The table lists the effective electron mass, volume per atom and density of 10 crystals that contain calcium, calculated with PBE in VASP 6.6.1. The mean atomic mass is computed from the formula and is not an output of the calculations.

| crystal | structure | electron mass (mₑ) | volume per atom (Å³) | mean atomic mass (u) | density (g/cm³) |
|---|---|---|---|---|---|
| BaCaSn2O6 | P4mm | 0.17 | 14.234 | 51.08 | 5.959 |
| Ca2Br2O | Cmmm | 0.34 | 24.134 | 51.19 | 3.522 |
| Ca2PbO4 | Pbam | 0.38 | 14.308 | 50.19 | 5.825 |
| CaYScO4 | I4mm | 0.43 | 13.628 | 33.99 | 4.142 |
| CaY2S4 | spinel | 0.54 | 27.194 | 49.45 | 3.019 |
| SrCaTi2O6 | Fm-3m | 0.57 | 11.993 | 31.94 | 4.423 |
| Ca2ZrTiO6 | Fm-3m | 0.61 | 12.896 | 31.52 | 4.059 |
| CaYGaO4 | I4mm | 0.63 | 12.295 | 37.53 | 5.069 |
| CaLaScO4 | I4mm | 0.80 | 14.400 | 41.13 | 4.743 |
| CaHgGeSe3 | P-6 | 1.53 | 32.611 | 91.70 | 4.670 |

In this set, the mean atomic mass does not follow the effective electron mass in any clear way. The effective electron mass ranges from 0.17 mₑ for BaCaSn2O6 to 1.53 mₑ for CaHgGeSe3.